## Band gap and volume per atom across crystals with the fluorite structure that contain oxygen, computed values

This report covers 6 crystals with the fluorite structure that contain oxygen. Their band gap and volume per atom were obtained from WC calculations carried out with SIESTA 5.4.2. We list the mean atomic mass as well, but it is fixed by the formula and not computed in these runs.

| crystal | mean atomic mass (u) | band gap (eV) | volume per atom (Å³) |
|---|---|---|---|
| GeO2 | 35 | 0.000 | 9.371 |
| SnO2 | 50 | 0.000 | 11.322 |
| TiO2 | 27 | 1.098 | 9.168 |
| SiO2 | 20 | 1.843 | 7.968 |
| ZrO2 | 41 | 3.255 | 10.927 |
| HfO2 | 70 | 3.730 | 10.674 |

In the volume per atom column the two ends are SnO2 and SiO2: SnO2 has the largest volume per atom with 11.322 Å³, and SiO2 the smallest volume per atom with 7.968 Å³. There is a tendency in the table: a higher mean atomic mass mostly comes with a larger volume per atom. The tendency does not hold for HfO2 and SnO2. The mean atomic mass of HfO2 is higher, 70 u compared with 50 u, but its volume per atom, 10.674 Å³, is smaller than that of SnO2, 11.322 Å³. Along the series TiO2 9.168 Å³, ZrO2 10.927 Å³, HfO2 10.674 Å³, only one element changes, moving down a group of the periodic table, but the volume per atom does not change in one direction throughout. Band gaps calculated with WC are usually smaller than measured ones.